**Data set: density and volume per atom of crystals of space group Cmmm**

We calculate the density and volume per atom of 8 crystals of space group Cmmm with EAM, running LAMMPS, and collect the results in this table. We derive the mean atomic mass from the chemical formula, not from the calculations.

| crystal | mean atomic mass (u) | density (g/cm³) | volume per atom (Å³) |
|---|---|---|---|
| Fe3Ni | 56.6 | 8.27 | 11.356 |
| Fe4Co3Ni | 57.4 | 8.35 | 11.411 |
| CoNiPd2 | 82.6 | 10.43 | 13.155 |
| Fe2NiPt | 91.4 | 12.85 | 11.804 |
| TiW3 | 149.8 | 15.28 | 16.280 |
| PdPt3 | 172.9 | 19.28 | 14.896 |
| AgPt3 | 173.3 | 19.12 | 15.049 |
| Au7Pd | 185.7 | 18.47 | 16.691 |

The data show a tendency for the mean atomic mass to follow the volume per atom, so crystals with a larger volume per atom mostly show a higher mean atomic mass. CoNiPd2 and Fe2NiPt run against this tendency: CoNiPd2 has the larger volume per atom (13.155 Å³ against 11.804 Å³), yet its mean atomic mass is lower (82.6 u against 91.4 u). The volume per atom ranges from 11.356 Å³ for Fe3Ni to 16.691 Å³ for Au7Pd. The 4 crystals that contain nickel have a mean volume per atom of 11.931 Å³. The others average 15.729 Å³.